Log entry, crystals that contain vanadium: Debye temperature, heat capacity at 300 K, linear thermal expansion coefficient at 300 K and longitudinal speed of sound

We ran PBEsol calculations in VASP on 13 crystals that contain vanadium and collected their Debye temperature, heat capacity at 300 K, linear thermal expansion coefficient at 300 K and longitudinal speed of sound in the table below.

| crystal | elastic Debye temperature (K) | isobaric heat capacity at 300 K (J/(K·mol of atoms)) | linear thermal expansion at 300 K (×10⁻⁶/K) | longitudinal speed of sound (km/s) |
|---|---|---|---|---|
| TaV2B6 (R-3m) | 887.85 | 16 | 6 | 8.856 |
| VRuN (P4/nmm) | 687.44 | 21 | 7 | 7.959 |
| V2C (CdI2 type) | 596.86 | 19 | 5 | 7.761 |
| VNi3 (I4/mmm) | 541.19 | 24 | 10 | 6.691 |
| V3Si (Pm-3n) | 384.53 | 23 | 7 | 6.659 |
| V2Ga (I4/mmm) | 504.79 | 24 | 8 | 6.483 |
| V2In (I4/mmm) | 454.10 | 24 | 9 | 5.899 |
| LaVO4 (I4_1/amd) | 370.61 | 19 | 3 | 5.886 |
| NbV3 (Fm-3m) | 280.71 | 25 | 8 | 5.620 |
| VW3 (Fm-3m) | 374.95 | 24 | 5 | 5.298 |
| VW (CsCl type) | 313.48 | 24 | 6 | 5.108 |
| TaV (CsCl type) | 272.80 | 25 | 7 | 4.634 |
| Rb3VO8 (I-42m) | 265.16 | 21 | 36 | 3.759 |

The Debye temperature ranges from 265.16 K for Rb3VO8 up to 887.85 K for TaV2B6. Crystals with a higher longitudinal speed of sound tend to have a higher Debye temperature as well, though this is a tendency and not a strict rule. An exception to watch for is V3Si. Its longitudinal speed of sound of 6.659 km/s is above the 6.483 km/s of V2Ga, and still its Debye temperature (384.53 K) is lower than that of V2Ga (504.79 K).